# Calculated surface energy and mean nearest-neighbour distance of films with (100) faces

For this exercise we computed the surface energy and mean nearest-neighbour distance of 17 films with (100) faces with PET-OMat-S, using UPET 0.3.1, and collected the results in the following table.

| crystal | crystal structure | film | surface energy (J/m²) | mean nearest-neighbour distance (Å) |
|---|---|---|---|---|
| Y2Ni2Ge(100) | Immm | 4.1 Å | 1.240 | 2.5194 |
| AlFeF5(100) | Immm | 9.0 Å | 0.676 | 1.8310 |
| Sr2ZrSnO6(100) | P4/mbm | 8.7 Å | 1.007 | 2.1315 |
| NiSi(100) | Pmmn | 8.9 Å | 1.612 | 2.3172 |
| AlGaInSb3(100) | Imm2 | 8.9 Å | 0.433 | 2.7225 |
| TiO2(100) | rutile | 9.2 Å | 0.589 | 1.8537 |
| Cd2TeSe(100) | Pmn2_1 | 8.9 Å | 0.169 | 2.6867 |
| BaSn2PbO6(100) | I-42m | 8.8 Å | 0.912 | 2.1545 |
| NiPdGe2(100) | Pmn2_1 | 7.1 Å | 1.101 | 2.3923 |
| FeP(100) | Pnma | 5.1 Å | 2.276 | 2.2474 |
| ZrHf3N4(100) | Imm2 | 6.2 Å | 1.882 | 2.1263 |
| NaSbO3(100) | Pnma | 11.0 Å | 1.077 | 2.0352 |
| TaAs2(100) | C2/m | 12.2 Å | 1.235 | 2.6257 |
| CaN2(100) | I4/mmm | 8.9 Å | 0.549 | 1.6096 |
| CuAgAs2S2(100) | Pmn2_1 | 3.9 Å | 0.248 | 2.2682 |
| Pb2SeS(100) | P4/nmm | 6.4 Å | 0.424 | 2.7256 |
| SiO2(100) | P4_2/mnm | 8.5 Å | 1.008 | 1.7432 |

As for the mean nearest-neighbour distance, the two ends of the range are marked by Pb2SeS(100) with 2.7256 Å and by CaN2(100) with 1.6096 Å. If you compare the surface energy with the mean nearest-neighbour distance, you will not find a consistent pattern in this table.